The band gaps of 11 crystals of space group Imm2 that contain oxygen were calculated with PBEsol, using CP2K, and are given in the table. Relaxation of the structures was done earlier, with r2SCAN. Mean atomic mass is not a calculated result. It follows from the formula. Some of these crystals exist only on paper, and calculations of this kind do not show which ones can be made.

```
crystal    band gap (eV)  mean atomic mass (u)
Ti2SiGeO8          1.394                    27
LaScAl2O6          3.636                    33
MgZn2O3            1.245                    34
Zr2SiGeO8          2.323                    34
SiGeSn2O8          1.692                    39
LuYAl2O6           4.430                    41
Hf2SiGeO8          2.455                    49
LaAl2BiO6          3.138                    50
Hf2SiSnO8          2.428                    53
Sr2RuS2O2          0.000                    53
LuTaO4             2.324                    70
```

In this set, band gap does not follow mean atomic mass in any clear way. Mean band gap: 3.735 eV for the 3 crystals that contain aluminium, 1.733 eV for the others.